We start with 20 crystals that contain hafnium. Their densities of states near the Fermi level were calculated with LDA in Elk, and the table shows the results. Keep in mind that a different method, r2SCAN, was used to relax the crystal structures before these calculations were done. Do not mistake the mean atomic mass for a computed property, because it comes straight from the formula of each crystal.

```
crystal	structure	mean atomic mass (u)	DOS within 0.2 eV of the Fermi level (states/eV per atom)
ZrHf	WC type	135	1.011
HfRh3	Cu3Au type	122	0.889
Hf5NbC3	P31m	113	0.859
Hf4O	Pm-3m	146	0.740
HfPt2	I4/mmm	190	0.565
HfTaSi2	P4/mmm	104	0.546
HfAg	P4/nmm	143	0.538
HfAu2	I4/mmm	191	0.507
HfCu2	I4/mmm	102	0.486
ZrHf2N2	R3m	95	0.410
Hf2WC3	I4/mmm	96	0.357
Hf2TaNbN4	P-6m2	86	0.344
HfN	zinc blende	96	0.325
ZrHfN2	R-3m	74	0.317
Hf2Si3Ge	C2	86	0.309
ZrHf2WC4	C2/m	85	0.302
Zr2Hf2CN3	R-3m	74	0.301
ZrHfN2	P-6m2	74	0.269
Hf2TiC3	I4/mmm	73	0.142
Li5HfAs2N	P4/mmm	42	0.097
```

The mean atomic mass follows the density of states near the Fermi level fairly well here. In most pairs of crystals, the one with the higher density of states near the Fermi level also has the higher mean atomic mass. Not every pair follows this pattern. Compare HfRh3 and HfAu2: HfRh3 has the higher density of states near the Fermi level, 0.889 states/eV per atom to 0.507 states/eV per atom, and still its mean atomic mass, 122 u, is lower than the 191 u of HfAu2. The mean density of states near the Fermi level is 0.295 states/eV per atom for the 7 crystals that contain nitrogen and 0.558 states/eV per atom for all other crystals in the table. Of all the crystals in the table, ZrHf has the highest density of states near the Fermi level, at 1.011 states/eV per atom, and Li5HfAs2N the lowest density of states near the Fermi level, at 0.097 states/eV per atom.